Computed defect formation energy and gap between filled and empty levels of point defects in crystals that contain sulfur

Using Quantum ESPRESSO 7.5 and PBE, we determined the defect formation energy and gap between filled and empty levels of 11 point defects in crystals that contain sulfur. The table summarizes these results.

| crystal | crystal structure | defect | defect formation energy (eV) | gap between filled and empty levels (eV) |
|---|---|---|---|---|
| Li8SeS3 | Pm-3m | S vacancy, cell of 47 atoms | 4.709 | 1.2 |
| Zn3Cd2S5 | R3m | S vacancy (site 5 of 5), cell of 29 atoms | 3.459 | 1.3 |
| PtS2 | – | S-on-Pt antisite, sheet, cell of 36 atoms | 3.212 | 0.9 |
| ScCuS2 | P3m1 | S vacancy (3-fold site), cell of 35 atoms | 2.782 | 1.3 |
| PdS | P4_2/m | Pd vacancy (site 1 of 3), cell of 31 atoms | 2.200 | 0.0 |
| Ge4SnTe4S | R3m | Te vacancy (site 1 of 4), cell of 29 atoms | 1.816 | 0.0 |
| Zn2Cd4SeS5 | Cm | H interstitial, cell of 25 atoms | 1.802 | 0.0 |
| InCuSeS | R3m | Cu interstitial, cell of 29 atoms | 1.305 | 0.0 |
| MoTeS | – | Te-on-S antisite, sheet, cell of 36 atoms | 0.674 | 1.1 |
| BaS | rock salt | Li interstitial, cell of 33 atoms | 0.526 | 0.0 |
| Mg2BeSeS2 | P3m1 | Mg-on-Be antisite, cell of 24 atoms | -1.422 | 2.6 |

The values gave no indication of a clear link between the defect formation energy and the gap between filled and empty levels. Among these crystals, the defect formation energy was highest for the S vacancy in Li8SeS3, with 4.709 eV, and lowest for the Mg-on-Be antisite in Mg2BeSeS2, with -1.422 eV.

The defects were treated as neutral, and their energies refer to atoms exchanged with the pure elements.